Mean nearest-neighbour distance and density of crystals of four elements

For 6 crystals of four elements, PET-OMAD-S calculations in UPET yield the mean nearest-neighbour distance and density shown in the table. Unlike the other columns, the mean atomic mass follows from the formula rather than from the calculations. The calculations say nothing about whether each of these crystals can be made. Some of them exist only on paper.

| crystal | structure | mean nearest-neighbour distance (Å) | mean atomic mass (u) | density (g/cm³) |
|---|---|---|---|---|
| Zn4Te2SeS | P-42m | 2.44 | 78.47 | 5.38 |
| ZnCo6GeC2 | P4/mmm | 1.98 | 51.56 | 8.56 |
| Ni3PtSi3Ge | Pm | 2.32 | 66.01 | 8.47 |
| CaMg2SbAs | P3m1 | 2.80 | 57.07 | 3.75 |
| RbGaCuAs2 | P-4m2 | 2.66 | 73.72 | 4.75 |
| TaWMoN3 | P-6m2 | 2.17 | 83.79 | 13.62 |

The density ranges from 3.75 g/cm³ for CaMg2SbAs up to 13.62 g/cm³ for TaWMoN3. The mean nearest-neighbour distance and the density mostly move in opposite directions across the table. The trend fails for TaWMoN3 against ZnCo6GeC2: TaWMoN3 leads in mean nearest-neighbour distance (2.17 Å against 1.98 Å), but its density is higher (13.62 g/cm³ against 8.56 g/cm³).